**Calculated bulk modulus, longitudinal speed of sound and formation energy for crystals of space group Cmmm**

Listed here are 18 crystals of space group Cmmm together with their bulk modulus, longitudinal speed of sound and formation energy. The values were computed with MACE-MPA-0 in MACE.

| crystal | bulk modulus (GPa) | longitudinal speed of sound (km/s) | formation energy (eV/atom) |
|---|---|---|---|
| YNbO4 | 161 | 7.1 | -3.14 |
| Mg3ZnO4 | 154 | 8.1 | -2.49 |
| MgZnO2 | 104 | 6.0 | -2.15 |
| TiTeO4 | 167 | 6.8 | -2.06 |
| GeSn3O8 | 182 | 6.9 | -1.79 |
| HfTiNbN3 | 279 | 6.8 | -1.51 |
| Zr3HfC2N2 | 269 | 7.8 | -1.41 |
| ZrV3N4 | 241 | 7.4 | -1.14 |
| Mg7ZnSe8 | 63 | 5.2 | -1.14 |
| TiNbPd14 | 173 | 4.9 | -0.32 |
| CaZn3Cu2 | 65 | 4.3 | -0.22 |
| MnNi5Pt2 | 199 | 5.1 | -0.14 |
| Mn3CoIr2Ge6 | 139 | 5.0 | -0.14 |
| YCo4Ni | 148 | 5.5 | -0.13 |
| FeCo5Pt6 | 230 | 4.9 | -0.11 |
| Fe3Ni2Pt | 180 | 5.1 | -0.11 |
| CoNi2Cu | 192 | 6.0 | 0.05 |
| AgMo | 183 | 4.9 | 0.50 |

The highest bulk modulus in the table is that of HfTiNbN3, at 279 GPa, and the lowest is that of Mg7ZnSe8, at 63 GPa. The bulk modulus does not follow the longitudinal speed of sound in any evident way here. Of the crystals listed, 3 contain nitrogen. Their mean bulk modulus is 263 GPa, while that of the others is 156 GPa. GeSn3O8 and HfTiNbN3 have nearly the same longitudinal speed of sound (6.9 km/s and 6.8 km/s) but clearly different values of bulk modulus (182 GPa and 279 GPa).